Table of crystals of the CdI2 type with lattice parameter c, elastic constant C12 and transverse speed of sound

Here we collect lattice parameter c, elastic constant C12 and transverse speed of sound of 10 crystals of the CdI2 type, each value calculated with PET-OMat-S using UPET.

```
crystal  c (Å)  C12 (GPa)  transverse speed of sound (km/s)
LiAu2     6.88        104                              1.13
LiAg2     6.86         49                              1.60
Cu2Ir     6.39        159                              2.47
NiRu2     6.37        176                              3.39
LiCu2     6.37         72                              2.15
Ni2Rh     6.21        147                              3.26
VCo2      6.17        147                              1.94
Ag2Cl     6.04         37                              1.17
Ag2O      5.00         62                              1.76
TaRe2     2.80        220                              2.51
```

TaRe2 has the highest elastic constant C12 in the table, at 220 GPa, and Ag2Cl the lowest, at 37 GPa. We see a general tendency for a higher elastic constant C12 to go with a higher transverse speed of sound. Compare LiAu2 with LiAg2: the elastic constant C12 of LiAu2 is higher (104 GPa against 49 GPa), and still its transverse speed of sound is lower, at 1.13 km/s against 1.60 km/s.